Computed minimum direct gap, electron affinity and ionisation energy for a set of sheets that contain zinc

Listed below are 6 sheets that contain zinc and their minimum direct gap, electron affinity and ionisation energy, each computed in GPAW 26.7.0 with LDA. The crystal structures used here had previously been relaxed with PBE+D3(BJ).

| crystal | form | minimum direct gap (eV) | electron affinity (eV) | ionisation energy (eV) |
|---|---|---|---|---|
| MgZnCl4 | 2 layers | 4.3 | 3.8 | 8.1 |
| ZnCd2Cl6 | single layer | 3.9 | 4.2 | 8.1 |
| ZnCdCl4 | 3 layers | 3.6 | 4.5 | 8.1 |
| MgZnBr4 | 2 layers | 3.5 | 4.0 | 7.4 |
| MgZnI4 | 2 layers | 2.1 | 4.5 | 6.4 |
| ZnSe | 4 layers | 1.5 | 4.3 | 5.9 |

The minimum direct gaps roughly follow the ionisation energies, with the larger minimum direct gaps found mostly among the crystals of higher ionisation energy.